Listed here are 10 crystals of space group R3m with their effective hole mass and effective electron mass. The values were calculated with PBEsol, using Quantum ESPRESSO 7.5.

```
crystal      hole mass (mₑ)  electron mass (mₑ)
Zn5Te3Se2               0.2                0.08
Zn2Cd3Se2S3             0.2                0.10
Zn4CdSe2S3              0.3                0.13
MgZn2BeS4               0.5                0.22
Si7GeC8                 0.6                0.45
Sc2In2BN5               0.7                0.35
ZrSiGe4N8               0.8                0.23
GaB4N5                  0.9                0.48
IrHS2                   0.9                0.48
ScZn3InO6               1.4                0.22
```

The 3 crystals that contain selenium have a mean effective hole mass of 0.2 mₑ, against 0.8 mₑ for the others. There is a general tendency for the effective hole mass to be larger in crystals with a larger effective electron mass. One exception is Si7GeC8: its effective electron mass of 0.45 mₑ is larger than the 0.22 mₑ of ScZn3InO6, but its effective hole mass, 0.6 mₑ, is smaller than that of ScZn3InO6, 1.4 mₑ.